## Table of calculated elastic constant C12, elastic constant C11 and volume per atom: crystals of the CsCl type

We calculate the elastic constant C12, elastic constant C11 and volume per atom of 10 crystals of the CsCl type with PET-OMat-S, using UPET, and collect the values in the table below.

```json
[
  {"crystal": "InPb", "C12 (GPa)": 35.09, "C11 (GPa)": 37, "volume per atom (Å³)": 30.0},
  {"crystal": "YAg", "C12 (GPa)": 47.71, "C11 (GPa)": 96, "volume per atom (Å³)": 24.2},
  {"crystal": "TiAu", "C12 (GPa)": 127.87, "C11 (GPa)": 137, "volume per atom (Å³)": 17.5},
  {"crystal": "PtGe", "C12 (GPa)": 131.60, "C11 (GPa)": 119, "volume per atom (Å³)": 16.3},
  {"crystal": "InCo", "C12 (GPa)": 106.36, "C11 (GPa)": 151, "volume per atom (Å³)": 15.3},
  {"crystal": "ScCo", "C12 (GPa)": 77.71, "C11 (GPa)": 185, "volume per atom (Å³)": 15.2},
  {"crystal": "AlPt", "C12 (GPa)": 176.76, "C11 (GPa)": 191, "volume per atom (Å³)": 14.8},
  {"crystal": "AlPd", "C12 (GPa)": 130.94, "C11 (GPa)": 184, "volume per atom (Å³)": 14.6},
  {"crystal": "AlNi", "C12 (GPa)": 134.20, "C11 (GPa)": 204, "volume per atom (Å³)": 12.0},
  {"crystal": "VFe", "C12 (GPa)": 184.20, "C11 (GPa)": 253, "volume per atom (Å³)": 11.9}
]
```

The largest volume per atom belongs to InPb (30.0 Å³), the smallest to VFe (11.9 Å³). Crystals with a larger volume per atom mostly have a lower elastic constant C11. The tendency does not hold between TiAu and PtGe: the volume per atom is 17.5 Å³ for TiAu and 16.3 Å³ for PtGe, but the elastic constant C11 is 137 GPa for TiAu and 119 GPa for PtGe, so TiAu has the higher elastic constant C11.